### Calculated bulk modulus, mean nearest-neighbour distance and elastic constant C11 of crystals of space group P3m1

This table holds calculated bulk modulus, mean nearest-neighbour distance and elastic constant C11 for 13 crystals of space group P3m1. The calculations used MACE-MPA-0+D3(BJ) and were run in MACE 0.3.16. Unlike the other columns, the mean atomic mass follows directly from the formula.

| crystal | bulk modulus (GPa) | mean nearest-neighbour distance (Å) | mean atomic mass (u) | C11 (GPa) |
|---|---|---|---|---|
| YScInN3 | 174.0 | 2.3205 | 48 | 351 |
| Mg2ZnCdO4 | 115.3 | 1.9960 | 36 | 158 |
| Ge2SeS3 | 47.6 | 2.4390 | 53 | 141 |
| ZrHfSeS3 | 40.5 | 2.5682 | 74 | 141 |
| Al6SbAs5 | 84.2 | 2.4624 | 55 | 136 |
| Zr2TiSe3S3 | 41.4 | 2.5548 | 63 | 130 |
| Sn3Se2S4 | 35.1 | 2.6103 | 71 | 118 |
| Ga8Se5S3 | 38.4 | 2.4152 | 66 | 101 |
| In6SbAs5 | 54.0 | 2.6634 | 99 | 86 |
| Ga7InSe8 | 33.4 | 2.4802 | 77 | 83 |
| Bi2TeSe | 42.9 | 3.0147 | 156 | 72 |
| BiSbTe2 | 40.2 | 3.0466 | 146 | 67 |
| In2TeSe | 22.4 | 2.7534 | 109 | 49 |

The highest elastic constant C11 is found for YScInN3, with 351 GPa. The lowest is found for In2TeSe, with 49 GPa. A higher elastic constant C11 tends to go with a lower mean atomic mass. This is a tendency, not a strict rule. ZrHfSeS3 and Zr2TiSe3S3 go against this tendency. ZrHfSeS3 has the higher elastic constant C11 of the two (141 GPa against 130 GPa). Yet its mean atomic mass is higher: 74 u against 63 u. Bi2TeSe and In2TeSe also break the trend. The elastic constant C11 is higher for Bi2TeSe: 72 GPa against 49 GPa. The mean atomic mass of Bi2TeSe is nevertheless higher than that of In2TeSe, at 156 u against 109 u.